**Calculated Debye temperature, Young's modulus and bulk modulus of crystals that contain oxygen**

The table below lists the Debye temperature, Young's modulus and bulk modulus of 10 crystals that contain oxygen. All values were calculated with PBEsol in Quantum ESPRESSO.

| crystal | structure | elastic Debye temperature (K) | Young's modulus (GPa) | bulk modulus (GPa) |
|---|---|---|---|---|
| SiCO4 | F-43m | 805.0 | 187.8 | 186 |
| MgCdGe2O6 | R3 | 535.2 | 193.3 | 166 |
| Ba2LaNbO6 | C2/m | 344.1 | 113.8 | 131 |
| HfGeO4 | I4_1md | 532.8 | 261.3 | 215 |
| K2PdO2 | Immm | 245.6 | 41.3 | 57 |
| Zn3CdO4 | Pm-3m | 434.9 | 159.7 | 174 |
| MgO | rock salt | 922.2 | 296.5 | 158 |
| BeMoO4 | F-43m | 420.2 | 73.9 | 86 |
| ScInO3 | R-3 | 517.5 | 191.3 | 178 |
| TiO2 | P2_1/c | 736.1 | 262.6 | 198 |

A tendency was apparent for the Debye temperature to be higher in crystals whose Young's modulus was higher. This did not hold for HfGeO4 and SiCO4. The Young's modulus of HfGeO4, 261.3 GPa, exceeded that of SiCO4, 187.8 GPa, but the Debye temperature of HfGeO4 was lower, at 532.8 K against 805.0 K. The Young's modulus ranged from 41.3 GPa for K2PdO2 to 296.5 GPa for MgO.